The 10 strontium-doped crystals in the table below are compared by their distance to the site's neighbours and maximum gap near the Fermi level. Every entry is a calculated value, obtained with r2SCAN as implemented in VASP.

| crystal | crystal structure | defect | mean distance to neighbours (Å) | max. gap near the Fermi level (eV) |
|---|---|---|---|---|
| Rb2KAu3Sb2 | R-3m | Sr-doped, cell of 32 atoms | 4.021 | 0.53 |
| InP | zinc blende | Sr-doped, cell of 32 atoms | 2.875 | 1.00 |
| BaYAgTe3 | Cmcm | Sr-doped, cell of 36 atoms | 3.667 | 1.10 |
| KCrS2 | R-3m | Sr-doped, cell of 28 atoms | 3.013 | 1.58 |
| BaCu2O2 | I4_1/amd | Sr-doped, cell of 30 atoms | 2.634 | 1.73 |
| KNiF3 | cubic perovskite | Sr-doped, cell of 30 atoms | 2.741 | 2.72 |
| BaO2 | I4/mmm | Sr-doped, cell of 24 atoms | 2.692 | 2.80 |
| Ba2H3NO6 | P-62m | Sr-doped, cell of 24 atoms | 2.816 | 2.96 |
| BaH2 | Pnma | Sr-doped, cell of 24 atoms | 2.687 | 3.25 |
| MgO | rock salt | Sr-doped, cell of 54 atoms | 2.299 | 5.41 |

The spread in maximum gap near the Fermi level is bounded by Sr-doped Rb2KAu3Sb2, at 0.53 eV, and Sr-doped MgO, at 5.41 eV. Crystals with a larger maximum gap near the Fermi level tend, on the whole, to have a smaller distance to the site's neighbours. The trend fails for Sr-doped Ba2H3NO6 against Sr-doped BaCu2O2: Sr-doped Ba2H3NO6 leads in maximum gap near the Fermi level (2.96 eV against 1.73 eV), but its distance to the site's neighbours is larger (2.816 Å against 2.634 Å). Separating out the 4 crystals that contain oxygen gives an average maximum gap near the Fermi level of 3.23 eV for this group and 1.70 eV for all others.